For this exercise I calculated the minimum direct gaps of 12 crystals that contain antimony with TASK, running VASP, and collected the results in the table below. All calculations start from structures relaxed with another method, r2SCAN. Unlike the other columns, the mean atomic mass needs no calculation beyond the formula.

| crystal | minimum direct gap (eV) | mean atomic mass (u) |
|---|---|---|
| Ti2GaPt2Sb (I-42d) | 1.06 | 113 |
| ZnSiSbAs (I2_12_12_1) | 1.19 | 73 |
| AlGa2InSb4 (P3m1) | 0.58 | 96 |
| GaIn2SbAs2 (I-4m2) | 0.33 | 95 |
| AlGa3Sb2As2 (Cmm2) | 1.00 | 79 |
| GaIn5SbP5 (Pmm2) | 1.02 | 77 |
| AlCdSbS (R3m) | 1.42 | 73 |
| AlGa4Sb5 (I-4m2) | 1.00 | 91 |
| B5SbAs3P (R3m) | 1.86 | 43 |
| GaIn4Sb2P3 (Imm2) | 0.60 | 87 |
| CdSiSbAs (I2_12_12_1) | 1.02 | 84 |
| GaSb (zinc blende) | 0.72 | 96 |

As a rule, where the minimum direct gap is larger, the mean atomic mass is lower. Among the exceptions I count Ti2GaPt2Sb and GaIn4Sb2P3. Here the crystal with the larger minimum direct gap, Ti2GaPt2Sb (1.06 eV against 0.60 eV), has the higher mean atomic mass (113 u against 87 u).